We calculated the distance to the site's neighbours, substitution energy and change in volume per atom of 9 point defects in crystals that contain nitrogen with PET-MAD-S 1.6, using UPET. The results are collected in the table.

| crystal | crystal structure | defect | mean distance to neighbours (Å) | substitution energy (eV) | change in volume (%) |
|---|---|---|---|---|---|
| ZrN | rock salt | Sn-doped, cell of 32 atoms | 2.2702 | 5.703 | 0.5 |
| NbMoN2 | P6_3/mmc | Pb-doped, cell of 32 atoms | 2.4977 | 5.098 | 3.3 |
| Zr3NbN4 | Cmmm | C-doped, cell of 32 atoms | 2.2424 | 1.165 | 0.5 |
| NbN | WC type | Zr-doped, cell of 36 atoms | 2.2773 | −0.764 | 0.7 |
| NaNO3 | R-3c | Li-doped, cell of 40 atoms | 2.2132 | 0.024 | −2.8 |
| Hf2Ti4C3N3 | C2 | B-doped, cell of 36 atoms | 2.2255 | 2.915 | 0.9 |
| Sc3InN4 | Pmmm | Ga-doped, cell of 32 atoms | 2.2064 | −0.276 | −1.6 |
| B2PN | P3m1 | S-doped, cell of 48 atoms | 1.8683 | 0.562 | 0.2 |
| Ga2PN | R3m | Ge-doped, cell of 28 atoms | 2.3481 | 2.132 | 0.5 |

As a rule, the change in volume per atom is larger where the distance to the site's neighbours is larger, though the rule is not strict. The tendency does not hold for Ge-doped Ga2PN and B-doped Hf2Ti4C3N3. With 2.3481 Å against 2.2255 Å, Ge-doped Ga2PN has the larger distance to the site's neighbours, but with 0.5 % against 0.9 %, its change in volume per atom is smaller. Likewise, Li-doped NaNO3 does not follow the tendency when set beside S-doped B2PN. Although Li-doped NaNO3 has a larger distance to the site's neighbours than S-doped B2PN (2.2132 Å and 1.8683 Å), its change in volume per atom is smaller, at −2.8 % against 0.2 % for S-doped B2PN. The 3 crystals that contain niobium have a mean change in volume per atom of 1.5 %. For the others, the mean is −0.4 %. Defect energies are given for neutral defects, where atoms are taken from or given to the pure elements.